**Calculated volume per atom and density of crystals of space group P6_3/mmc that contain potassium**

For 10 crystals of space group P6_3/mmc that contain potassium, the volume per atom and density were calculated with PBE in VASP 6.6.1 and are given below. The mean atomic mass is not a result of the calculations. It follows from the formula.

| crystal | volume per atom (Å³) | mean atomic mass (u) | density (g/cm³) |
|---|---|---|---|
| K | 73.9 | 39 | 0.88 |
| K3H | 48.4 | 30 | 1.01 |
| K3Pd | 41.7 | 56 | 2.23 |
| KCl | 39.8 | 37 | 1.55 |
| KC | 33.4 | 26 | 1.27 |
| KAg3 | 28.5 | 91 | 5.28 |
| KOs3 | 26.9 | 152 | 9.39 |
| KMg2Ti | 25.9 | 34 | 2.18 |
| KMo2 | 23.8 | 77 | 5.37 |
| KMgF3 | 15.8 | 24 | 2.53 |

A higher density mostly goes with a smaller volume per atom. The trend does not hold for KOs3 compared with KMgF3. With a density of 9.39 g/cm³ against 2.53 g/cm³, KOs3 still has the larger volume per atom, 26.9 Å³ against 15.8 Å³. Mean atomic mass: 152 u for KOs3, 24 u for KMgF3. This difference is large enough that KOs3 is denser even though its volume per atom is larger. K has the largest volume per atom in the table (73.9 Å³), and KMgF3 has the smallest volume per atom (15.8 Å³).